## Calculated density, effective hole mass and minimum direct gap for crystals of four elements

Below are density, effective hole mass and minimum direct gap of 14 crystals of four elements. All values were calculated with PBEsol using VASP.

| crystal | density (g/cm³) | hole mass (mₑ) | minimum direct gap (eV) |
|---|---|---|---|
| RbSn2Sb3O12 (R-3) | 4.879 | 5.65 | 1.801 |
| Na2AlGaO4 (Pc) | 3.348 | 3.04 | 3.430 |
| YNbSi2O8 (I-4m2) | 4.598 | 2.42 | 2.857 |
| BaSn2PbO6 (Imm2) | 8.117 | 2.34 | 1.756 |
| MgHgW2O8 (P2) | 8.277 | 2.00 | 2.536 |
| Hf2TiSiO8 (Pm) | 7.181 | 1.83 | 1.937 |
| ScBSF4 (F-43m) | 3.434 | 1.52 | 1.947 |
| Sc2Zn2CdO6 (R3m) | 5.052 | 1.04 | 1.391 |
| Rb2ScAgCl6 (P4/mmm) | 3.277 | 0.80 | 2.153 |
| GaCu2BiSe4 (I-4) | 6.176 | 0.78 | 0.989 |
| VPb2AsO6 (Amm2) | 6.873 | 0.56 | 1.407 |
| MgBe3Ge4P8 (C2) | 3.325 | 0.30 | 0.991 |
| BaZn2AsP (P3m1) | 5.551 | 0.17 | 0.472 |
| AlIn7AsP7 (Pm) | 4.651 | 0.14 | 0.581 |

Of all entries, RbSn2Sb3O12 reaches the largest effective hole mass (5.65 mₑ), while AlIn7AsP7 has the smallest (0.14 mₑ). As a rule, the entries with larger minimum direct gaps also show larger effective hole masses. Counterexample: MgHgW2O8, minimum direct gap 2.536 eV, effective hole mass 2.00 mₑ, against RbSn2Sb3O12, minimum direct gap 1.801 eV, effective hole mass 5.65 mₑ. The minimum direct gap is larger for MgHgW2O8, the effective hole mass smaller. The 3 crystals that contain phosphorus have a mean effective hole mass of 0.20 mₑ, the others one of 2.00 mₑ.